We calculate the density and maximum atomic spin moment of 18 crystals of space group Cmcm. We use PBEsol and run the calculations in VASP. The table below shows the results. The mean atomic mass is not a calculated result. It follows from the formula alone.

| crystal | density (g/cm³) | max. spin moment of an atom (μB) | mean atomic mass (u) |
|---|---|---|---|
| Ni4O5 | 6.8 | 0.5 | 34.97 |
| FeHSe2 | 5.6 | 0.5 | 53.70 |
| Fe2PbS3 | 6.6 | 0.8 | 69.18 |
| CaVO3 | 2.8 | 1.0 | 27.80 |
| NiCN2 | 4.4 | 1.0 | 24.68 |
| NiSO4 | 4.1 | 1.6 | 25.79 |
| Co6Cu | 9.1 | 1.6 | 59.59 |
| Co6Rh | 9.3 | 1.8 | 65.22 |
| SrCoSeO | 5.7 | 2.0 | 60.38 |
| FeCo6 | 8.9 | 2.3 | 58.49 |
| NaCoCl3 | 3.3 | 2.5 | 37.65 |
| Fe2CoNi | 8.7 | 2.6 | 57.33 |
| FeNi2 | 9.0 | 2.6 | 57.74 |
| VCrO4 | 4.1 | 2.7 | 27.82 |
| Fe2CoPd | 9.5 | 2.7 | 69.26 |
| FeCN2 | 4.1 | 3.2 | 23.97 |
| MnCu2Sn | 8.8 | 3.2 | 75.19 |
| TiFe2O5 | 4.4 | 3.8 | 29.94 |

The density ranges from 2.8 g/cm³ for CaVO3 to 9.5 g/cm³ for Fe2CoPd. As a rule, a higher mean atomic mass comes with a higher density. The rule is a tendency, not a law. FeNi2 has a mean atomic mass of 57.74 u and a density of 9.0 g/cm³. Fe2PbS3 has a higher mean atomic mass, 69.18 u. Its density, 6.6 g/cm³, is nonetheless lower. This pair goes against the trend. Compare the volumes per atom: 17.5 Å³ for Fe2PbS3 and 10.6 Å³ for FeNi2. The extra room in Fe2PbS3 more than offsets its heavier atoms. That is why Fe2PbS3 is the less dense crystal. NaCoCl3 and NiCN2 also break the trend. NaCoCl3 has the higher mean atomic mass, 37.65 u against 24.68 u. Yet its density is lower than that of NiCN2, 3.3 g/cm³ against 4.4 g/cm³. Each atom of NaCoCl3 occupies more space than one of NiCN2, at 19.1 Å³ against 9.2 Å³. This explains the lower density of NaCoCl3, even though its atoms are heavier. Compare Co6Cu with SrCoSeO. The mean atomic mass is almost equal (59.59 u and 60.38 u). The density is not (9.1 g/cm³ and 5.7 g/cm³). The 6 crystals that contain oxygen have a mean density of 4.7 g/cm³. The others have a mean of 7.3 g/cm³.